Calculated with PBE in VASP 6.6.1, the band gap and volume per atom of 10 crystals that contain oxygen are collected in the table below.

| crystal | structure | band gap (eV) | volume per atom (Å³) |
|---|---|---|---|
| Li4H3IO3 | P2_1/m | 4.4 | 13.772 |
| ZrHfSi2O8 | P422 | 3.4 | 9.858 |
| BaSrSb4O12 | P2/m | 2.8 | 15.780 |
| BaTiSnPbO6 | F-43m | 2.7 | 13.516 |
| Sr2SeO | R-3m | 2.0 | 23.823 |
| KLaTaInO6 | P4mm | 1.8 | 14.122 |
| MnInO3 | P6_3/mmc | 0.0 | 12.040 |
| Sr5Sb3O12 | P-1 | 0.0 | 14.812 |
| Ag6PbO5 | I4mm | 0.0 | 16.619 |
| Sr2RuSnO6 | I4/m | 0.0 | 13.200 |

At 23.823 Å³, the volume per atom of Sr2SeO is the largest in the set, and at 9.858 Å³, that of ZrHfSi2O8 is the smallest. Across the table, the volume per atom says little about the band gap.